Crystals that contain germanium and their effective electron mass and bulk modulus

The table lists 8 crystals that contain germanium together with their effective electron mass and bulk modulus, as calculated with optB88-vdW in CP2K.

```json
[
  {"crystal": "GeS (Pnma)", "electron mass (mₑ)": 0.320, "bulk modulus (GPa)": 31},
  {"crystal": "TiPdGe (half-Heusler)", "electron mass (mₑ)": 1.178, "bulk modulus (GPa)": 131},
  {"crystal": "HfGeN2 (R-3m)", "electron mass (mₑ)": 0.709, "bulk modulus (GPa)": 160},
  {"crystal": "Si7Ge4Sn3 (Cm)", "electron mass (mₑ)": 0.140, "bulk modulus (GPa)": 61},
  {"crystal": "ZnGeP2 (I-42d)", "electron mass (mₑ)": 0.082, "bulk modulus (GPa)": 72},
  {"crystal": "SiGe (zinc blende)", "electron mass (mₑ)": 0.260, "bulk modulus (GPa)": 71},
  {"crystal": "SiGe (R-3m)", "electron mass (mₑ)": 0.043, "bulk modulus (GPa)": 71},
  {"crystal": "Ge3I4Br2 (P-3m1)", "electron mass (mₑ)": 0.519, "bulk modulus (GPa)": 18}
]
```

Put side by side, the effective electron mass and bulk modulus values show no clear pattern. Of the crystals in the table, HfGeN2 has the highest bulk modulus, at 160 GPa, and Ge3I4Br2 the lowest, at 18 GPa.